Crystals of space group I4/mmm: c-axis Drude plasma energy and bulk modulus

The c-axis Drude plasma energy and bulk modulus of 16 crystals of space group I4/mmm were computed at the r2SCAN level with the unnamed plane-wave code. The table below collects the results.

| crystal | c-axis Drude plasma energy (eV) | bulk modulus (GPa) |
|---|---|---|
| TaAl3 | 2.0 | 143.1 |
| TaAs2 | 8.2 | 152.8 |
| TiMo2 | 4.4 | 203.0 |
| Cu2PtRh | 4.7 | 212.7 |
| MoSi2 | 2.6 | 219.0 |
| TiW2 | 4.4 | 221.9 |
| Pd3Mo | 2.9 | 231.2 |
| Ta2CuIr | 5.7 | 240.3 |
| TaNi3 | 4.0 | 243.2 |
| TaMo2 | 6.4 | 252.5 |
| Zr2HfCN2 | 5.7 | 257.7 |
| TaW2 | 6.1 | 277.4 |
| CuRuW2 | 4.1 | 284.8 |
| Nb3CN2 | 4.2 | 290.0 |
| Ti2NbCN2 | 4.1 | 298.1 |
| Ti2MoN3 | 4.9 | 313.4 |

Comparing c-axis Drude plasma energy with bulk modulus for these crystals gave no clear tendency in either direction. Of all entries, the c-axis Drude plasma energy of TaAs2 was highest (8.2 eV), and that of TaAl3 was lowest (2.0 eV).